Worked example with crystals of space group P6/mmm and their density of states near the Fermi level, volume per atom and density

We calculated the density of states near the Fermi level, volume per atom and density for 9 crystals of space group P6/mmm and collected the results in the table below. The method was PBE, and the program was GPAW.

| crystal | DOS within 0.2 eV of the Fermi level (states/eV per atom) | volume per atom (Å³) | density (g/cm³) |
|---|---|---|---|
| BaP2 | 0.459 | 25.055 | 4.40 |
| Ti | 0.977 | 17.101 | 4.65 |
| CoSi2 | 1.012 | 12.570 | 5.07 |
| LiCu5 | 0.304 | 14.165 | 6.34 |
| Zn4NiCu | 0.286 | 13.253 | 8.01 |
| Cd2Bi | 0.488 | 26.946 | 8.91 |
| HfC2 | 0.277 | 9.712 | 11.54 |
| CaPt5 | 0.619 | 18.564 | 15.14 |
| LuOs3B2 | 0.520 | 13.272 | 16.00 |

Looking down the density of states near the Fermi level column, we found the largest value for CoSi2 (1.012 states/eV per atom) and the smallest for HfC2 (0.277 states/eV per atom). Sorting the crystals by volume per atom did not put the density of states near the Fermi level in any clear order.